A table of volume per atom, density and formation energy for crystals of space group Pmm2 that contain sulfur

Each of the 18 crystals of space group Pmm2 that contain sulfur in this table has its volume per atom, density and formation energy from a MACE-MPA-0 calculation run in MACE 0.3.16.

| crystal | volume per atom (Å³) | density (g/cm³) | formation energy (eV/atom) |
|---|---|---|---|
| KAlTeS | 32.597 | 2.87 | −0.8783 |
| K2TaNbS6 | 25.280 | 3.58 | −0.9936 |
| CsYSO | 30.806 | 3.64 | −2.1016 |
| Ca2Zn2S3O | 18.275 | 3.67 | −1.4224 |
| CsAlSO | 22.942 | 3.76 | −1.5490 |
| Ca2Zn2SO3 | 14.338 | 4.21 | −1.8618 |
| CsGaSO | 24.320 | 4.28 | −1.1496 |
| MnCd3S4 | 25.157 | 4.29 | −0.6352 |
| CsInSO | 28.198 | 4.35 | −1.0791 |
| VCuSeS | 20.439 | 4.58 | −0.4456 |
| Mg2CdHgTe3S | 33.139 | 4.86 | −0.6589 |
| Zn4Te2SeS | 25.812 | 5.05 | −0.5892 |
| ZnCd3Te2SeS | 30.504 | 5.23 | −0.5475 |
| Cd4Te2SeS | 32.160 | 5.27 | −0.5398 |
| InCuSO | 17.774 | 5.29 | −0.7158 |
| Cd2Sn2TeSe2S | 26.345 | 6.14 | −0.4143 |
| Hg4Te2SeS | 33.023 | 7.35 | −0.1689 |
| Pb8Se5S3 | 29.135 | 7.65 | −0.5619 |

Across the table, formation energies run from −2.1016 eV/atom for CsYSO to −0.1689 eV/atom for Hg4Te2SeS. Where the density is higher, the formation energy is usually higher too.

One pair that goes against it is Ca2Zn2SO3 and KAlTeS. Although Ca2Zn2SO3 has the higher density, 4.21 g/cm³ compared with 2.87 g/cm³, its formation energy of −1.8618 eV/atom is lower than the −0.8783 eV/atom of KAlTeS. InCuSO and VCuSeS break the pattern as well. At 5.29 g/cm³, InCuSO has the higher density of the two, compared with 4.58 g/cm³ for VCuSeS, and its formation energy is nevertheless lower, at −0.7158 eV/atom against −0.4456 eV/atom. With densities of 4.21 g/cm³ and 4.29 g/cm³, Ca2Zn2SO3 and MnCd3S4 are almost level in density, but not in formation energy, where they reach −1.8618 eV/atom and −0.6352 eV/atom.